Crystals of space group R-3m, with calculated longitudinal speed of sound and elastic constant C33

This table lists the longitudinal speed of sound and elastic constant C33 of 11 crystals of space group R-3m. All values were calculated with PET-OMAD-S in UPET.

| crystal | longitudinal speed of sound (km/s) | C33 (GPa) |
|---|---|---|
| Hf2Ti2VN5 | 7.0 | 406.8 |
| Zr2Hf3N5 | 6.3 | 388.6 |
| Zr3Hf2N5 | 6.6 | 378.9 |
| TaNbP2 | 5.4 | 221.7 |
| Pb2NCl | 3.2 | 109.6 |
| Sr2NCl | 4.7 | 87.7 |
| LiSbS2 | 4.2 | 57.8 |
| NaInSe2 | 3.7 | 55.8 |
| CsYTe2 | 3.1 | 53.7 |
| Bi4S3 | 2.8 | 44.5 |
| Ba2AsCl | 3.2 | 34.7 |

As a rule, the elastic constant C33 is higher where the longitudinal speed of sound is higher. This is a tendency, not a strict law. LiSbS2 and Pb2NCl go against this tendency. LiSbS2 has the higher longitudinal speed of sound of the two (4.2 km/s against 3.2 km/s), yet its elastic constant C33 (57.8 GPa) is lower than that of Pb2NCl (109.6 GPa). The elastic constant C33 ranges from 34.7 GPa for Ba2AsCl to 406.8 GPa for Hf2Ti2VN5.